**Results for crystals of space group Pm that contain nitrogen: density and transverse speed of sound**

For 7 crystals of space group Pm that contain nitrogen, the density and transverse speed of sound were calculated with PET-OMAD-S using UPET, and the results are collected in the table below.

```json
[
  {"crystal": "AlGaInB5N8", "density (g/cm³)": 4.767, "transverse speed of sound (km/s)": 4.732},
  {"crystal": "Si3GeSn2N8", "density (g/cm³)": 4.756, "transverse speed of sound (km/s)": 3.747},
  {"crystal": "ZnAl2SnN4", "density (g/cm³)": 5.123, "transverse speed of sound (km/s)": 4.046},
  {"crystal": "Al2GaBP2N2", "density (g/cm³)": 3.528, "transverse speed of sound (km/s)": 4.574},
  {"crystal": "ZnIn2SnN4", "density (g/cm³)": 6.714, "transverse speed of sound (km/s)": 2.863},
  {"crystal": "SiGeSnN4", "density (g/cm³)": 5.023, "transverse speed of sound (km/s)": 3.300},
  {"crystal": "ZnGa2SnN4", "density (g/cm³)": 6.355, "transverse speed of sound (km/s)": 3.536}
]
```

- The highest transverse speed of sound in the table belongs to AlGaInB5N8, at 4.732 km/s, and the lowest to ZnIn2SnN4, at 2.863 km/s.
- Sorting the table by transverse speed of sound shows the density generally decreasing, with some exceptions.
- For AlGaInB5N8 and Si3GeSn2N8 the pattern is reversed: AlGaInB5N8 has the higher transverse speed of sound (4.732 km/s vs 3.747 km/s) but the higher density (4.767 g/cm³ vs 4.756 g/cm³).
- In the series ZnAl2SnN4 4.046 km/s, ZnGa2SnN4 3.536 km/s, ZnIn2SnN4 2.863 km/s, where only one element changes down a group, the transverse speed of sound falls at every step.